### Estimated Vickers hardness, density and longitudinal speed of sound of crystals that contain arsenic, a worked exercise

For this exercise we take 11 crystals that contain arsenic and tabulate their estimated Vickers hardness, density and longitudinal speed of sound. Every value was calculated with MACE-MPA-0, using MACE.

| crystal | structure | estimated Vickers hardness (GPa) | density (g/cm³) | longitudinal speed of sound (km/s) |
|---|---|---|---|---|
| Al5As4P | Cm | 6 | 3.4 | 6.33 |
| Al4SbAs2P | I-4 | 5 | 3.6 | 5.90 |
| Al5BAs6 | P3m1 | 5 | 3.7 | 5.72 |
| Al2InBAs4 | Cm | 4 | 4.4 | 4.87 |
| Al2GaInSbAs3 | Cm | 4 | 4.6 | 4.54 |
| Al2GaSb2As | Imm2 | 4 | 4.4 | 4.51 |
| Ga3SbAsP | P3m1 | 4 | 4.9 | 4.47 |
| Ga8Sb3As3P2 | P3m1 | 4 | 5.0 | 4.40 |
| In6As5N | P31m | 4 | 5.6 | 4.02 |
| AlGaIn2Sb3As | Amm2 | 3 | 5.1 | 3.83 |
| In4B2Sb3As3 | C2 | 3 | 5.7 | 3.70 |

The density and the longitudinal speed of sound broadly move in opposite directions: the crystals with a higher density are, for the most part, those with a lower longitudinal speed of sound. Compare Al2GaInSbAs3 with Al2GaSb2As. The density of Al2GaInSbAs3 is higher (4.6 g/cm³ against 4.4 g/cm³), while its longitudinal speed of sound is higher (4.54 km/s against 4.51 km/s). The 7 crystals that contain aluminium have a mean density of 4.2 g/cm³, while the others average 5.3 g/cm³.